### Calculated density and mean nearest-neighbour distance of crystals that contain nickel

For 12 crystals that contain nickel, the density and mean nearest-neighbour distance were calculated with PET-OMat-S in UPET 0.3.1, and the results are collected in the table. Mean atomic masses are given for reference. They follow from the chemical formulas and are not results of the calculations.

```
crystal	density (g/cm³)	mean atomic mass (u)	mean nearest-neighbour distance (Å)
NiF2 (P4_2/mnm)	4.7	32	2.02
Ni3RuSi8 (C2/m)	5.0	42	2.36
MgCoNi2C (P4/mmm)	6.5	43	2.05
La2TiNiO6 (Fm-3m)	6.6	48	2.11
Ti2Ni2SiGe (P2_1/m)	6.4	52	2.42
Mn3Co2Ni (P4/mmm)	7.9	57	2.48
Fe3Co2Ni (Cmmm)	8.3	57	2.46
VCo4Ni5 (P4/mmm)	8.6	58	2.45
Co3Ni4Cu (P2/m)	9.0	59	2.46
ZrNiSn (half-Heusler)	7.7	90	2.66
NiRu11 (P-6m2)	11.9	98	2.63
Nb2NiWMo4 (P4/nmm)	10.6	102	2.72
```

The largest mean nearest-neighbour distance in the table belongs to Nb2NiWMo4 (2.72 Å), the smallest to NiF2 (2.02 Å). Crystals with a larger mean nearest-neighbour distance tend to have a higher mean atomic mass as well. One counterexample is Mn3Co2Ni, whose mean nearest-neighbour distance of 2.48 Å is larger than that of VCo4Ni5 (2.45 Å), although its mean atomic mass, 57 u, is lower than the 58 u of VCo4Ni5.